For 8 crystals that contain lanthanum, elastic constant C33, elastic constant C12 and mean nearest-neighbour distance were calculated with MACE-MPA-0 using MACE. The results are listed below.

| crystal | structure | C33 (GPa) | C12 (GPa) | mean nearest-neighbour distance (Å) |
|---|---|---|---|---|
| LaAl2BiO6 | P-3m1 | 279.60 | 171.7 | 1.9754 |
| LaSc3O6 | P3m1 | 167.93 | 141.4 | 2.1728 |
| LaTiSO6 | P312 | 262.26 | 106.8 | 1.8334 |
| La2AgAu4Sn | R-3m | 90.86 | 61.7 | 3.0833 |
| LaYSe3 | P3m1 | 55.42 | 53.6 | 2.9258 |
| LaMgBiSb | P4/nmm | 71.84 | 42.1 | 3.1548 |
| La2Al8Ru | P4/mmm | 146.45 | 36.9 | 2.8649 |
| LaTlTe2 | R-3m | 43.17 | 17.2 | 3.3248 |

LaAl2BiO6 has the highest elastic constant C33, 279.60 GPa, and LaTlTe2 the lowest, 43.17 GPa. Mean nearest-neighbour distance generally runs against elastic constant C33: crystals whose elastic constant C33 is higher mostly have a smaller mean nearest-neighbour distance. The tendency does not hold for LaAl2BiO6 and LaTiSO6. With elastic constant C33 values of 279.60 GPa and 262.26 GPa, the mean nearest-neighbour distance of LaAl2BiO6 is larger: 1.9754 Å against 1.8334 Å. The 3 entries that contain oxygen have an average elastic constant C33 of 236.60 GPa, compared with 81.55 GPa for all other entries.